**Table of band gap, longitudinal speed of sound and Debye temperature for crystals of space group R-3**

Below are the band gap, longitudinal speed of sound and Debye temperature of 9 crystals of space group R-3. These were computed, not measured. We used PBEsol as run in the unnamed code.

| crystal | band gap (eV) | longitudinal speed of sound (km/s) | elastic Debye temperature (K) |
|---|---|---|---|
| MgSiO3 | 6.017 | 9.8 | 916.05 |
| MgGeO3 | 3.919 | 7.9 | 693.49 |
| Si | 0.000 | 8.0 | 605.87 |
| MgSnO3 | 2.737 | 6.7 | 551.05 |
| Y2ZnNiO6 | 1.292 | 6.0 | 431.90 |
| Y2CdSiO6 | 3.542 | 5.9 | 427.52 |
| La2CoCuO6 | 0.000 | 5.9 | 407.52 |
| NiPt3As8 | 0.000 | 5.1 | 374.55 |
| CaPbO3 | 1.558 | 5.0 | 355.88 |

The highest longitudinal speed of sound belonged to MgSiO3. It came to 9.8 km/s. The lowest belonged to CaPbO3, at 5.0 km/s. Debye temperature and longitudinal speed of sound tended to rise together. A higher Debye temperature usually came with a higher longitudinal speed of sound.

Compare MgGeO3 with Si. The Debye temperature of MgGeO3 was 693.49 K, that of Si was 605.87 K. The longitudinal speed of sound came to 7.9 km/s and 8.0 km/s. So the longitudinal speed of sound of MgGeO3 was lower, against the tendency. The 3 crystals that contain magnesium had a mean longitudinal speed of sound of 8.1 km/s. The others averaged 6.0 km/s. We followed one group downward: MgSiO3 9.8 km/s, MgGeO3 7.9 km/s, MgSnO3 6.7 km/s. The longitudinal speed of sound dropped at each step.